### Comparing maximum gap near the Fermi level, outward shift of the neighbours, defect formation energy and maximum atomic spin moment across hydrogen vacancies

For 18 hydrogen vacancies, the maximum gap near the Fermi level, outward shift of the neighbours, defect formation energy and maximum atomic spin moment were calculated with PBEsol. The calculations were done in VASP. The table shows the results.

\begin{tabular}{lrrrrrr}
\hline
crystal & crystal structure & defect & max. gap near the Fermi level (eV) & mean outward shift of neighbours (Å) & defect formation energy (eV) & max. spin moment of an atom (μB) \\
\hline
NaAs3H2O9 & P-1 & H vacancy (site 2 of 2), cell of 29 atoms & 2.66 & 0.01 & 3.399 & 0.407 \\
CsPH2O4 & P2\_1/m & H vacancy (1-fold site), cell of 31 atoms & 4.88 & 0.14 & 3.151 & 0.462 \\
Ba2H3NO6 & P-62m & H vacancy, cell of 23 atoms & 2.02 & 0.16 & 3.058 & 0.713 \\
NaHO & Pbcm & H vacancy, cell of 23 atoms & 2.93 & 0.14 & 2.943 & 0.638 \\
CdGeH2O4 & Pm & H vacancy (site 2 of 2), cell of 31 atoms & 1.36 & 0.11 & 2.684 & 0.244 \\
LiHS & Pmc2\_1 & H vacancy (site 2 of 2), cell of 23 atoms & 2.93 & 0.45 & 1.704 & 0.336 \\
NaHS & P2\_1/m & H vacancy, cell of 35 atoms & 2.85 & 0.01 & 1.653 & 0.405 \\
Li2PtH4 & I4/mmm & H vacancy, cell of 27 atoms & 0.94 & 0.01 & 1.549 & 0.285 \\
Mg2FeH6 & Fm-3m & H vacancy, cell of 35 atoms & 0.25 & 0.00 & 1.485 & 0.490 \\
SrHBr & P4/nmm & H vacancy, cell of 23 atoms & 2.49 & 0.03 & 1.395 & 0.050 \\
KMgH3 & cubic perovskite & H vacancy, cell of 39 atoms & 1.54 & 0.01 & 1.380 & 0.034 \\
RbMgH3 & cubic perovskite & H vacancy, cell of 39 atoms & 1.70 & 0.06 & 1.347 & 0.034 \\
LiSrH3 & cubic perovskite & H vacancy, cell of 39 atoms & 0.89 & 0.02 & 1.345 & 0.040 \\
Mg3CdH5F3 & Amm2 & H vacancy (site 2 of 2), cell of 23 atoms & 0.75 & -0.04 & 1.118 & 0.149 \\
Ca2HN & P-3m1 & H vacancy, cell of 35 atoms & 0.37 & 0.03 & 1.034 & 0.022 \\
RbH & rock salt & H vacancy, cell of 31 atoms & 2.01 & 0.11 & 0.912 & 0.015 \\
KH & rock salt & H vacancy, cell of 31 atoms & 2.23 & 0.10 & 0.583 & 0.014 \\
LiH & rock salt & H vacancy, cell of 53 atoms & 1.71 & 0.05 & 0.575 & 0.015 \\
\hline
\end{tabular}

The defect formation energy and the maximum atomic spin moment seem to rise together. There may be exceptions to this. Comparing the H vacancy in CdGeH2O4 and the H vacancy in Mg2FeH6 shows an exception. The defect formation energy is higher for the H vacancy in CdGeH2O4 (2.684 eV) than for the H vacancy in Mg2FeH6 (1.485 eV). The maximum atomic spin moment, however, is smaller for the H vacancy in CdGeH2O4 (0.244 μB) than for the H vacancy in Mg2FeH6 (0.490 μB). The highest defect formation energy in the table belongs to the H vacancy in NaAs3H2O9 (3.399 eV). The lowest defect formation energy belongs to the H vacancy in LiH (0.575 eV). The 5 crystals that contain oxygen have a mean defect formation energy of 3.047 eV. The other crystals have a mean defect formation energy of 1.237 eV. The defects are neutral. Their energies are for atoms exchanged with the pure elements.